### Films that contain antimony: ionisation energy, mean nearest-neighbour distance and electron affinity

Here the ionisation energy, mean nearest-neighbour distance and electron affinity of 12 films that contain antimony are shown. Each value was calculated in the unnamed code, with PBEsol as the method.

| crystal | crystal structure | film | ionisation energy (eV) | mean nearest-neighbour distance (Å) | electron affinity (eV) |
|---|---|---|---|---|---|
| AlGa2Sb3(110) | C222_1 | 17.4 Å | 4.66 | 2.663 | 4.1 |
| Li4CuAuSb2(11-20) | R3m | 4.5 Å | 3.09 | 2.592 | 3.0 |
| AlGa4Sb5(11-20) | R3m | 8.7 Å | 4.61 | 2.641 | 4.0 |
| AlGa2InSb4(11-20) | R3m | 4.4 Å | 4.91 | 2.634 | 3.8 |
| Sr2Ca2BiSbO(100) | I4mm | 4.8 Å | 3.05 | 2.679 | 2.5 |
| PaSbP(100) | – | 9 Å, P at the surface | 4.38 | 2.808 | 4.3 |
| Be5Sn5Sb6P4(110) | – | 11 Å, P at the surface | 4.81 | 2.387 | 4.8 |
| Ga5SbAs2P2(100) | Imm2 | 4.0 Å | 4.66 | 2.362 | 3.8 |
| BSbO4(110) | I4_1/amd | 6.7 Å | 8.06 | 1.595 | 6.6 |
| K2BiSbTe4(010) | C2/m | 4.5 Å | 4.27 | 2.972 | 2.8 |
| GeSnSb2Te5(010) | Cm | 6.1 Å | 4.41 | 2.776 | 3.8 |
| AlIn4Sb2P3(010) | Cm | 6.4 Å | 5.09 | 2.527 | 4.6 |

When the crystals are compared in pairs, the one with the higher ionisation energy usually also has the larger electron affinity. The trend does not hold everywhere. Compared with PaSbP(100), AlGa2InSb4(11-20) has a higher ionisation energy (4.91 eV against 4.38 eV), but its electron affinity is smaller (3.8 eV against 4.3 eV). The electron affinity ranges from 2.5 eV for Sr2Ca2BiSbO(100) to 6.6 eV for BSbO4(110).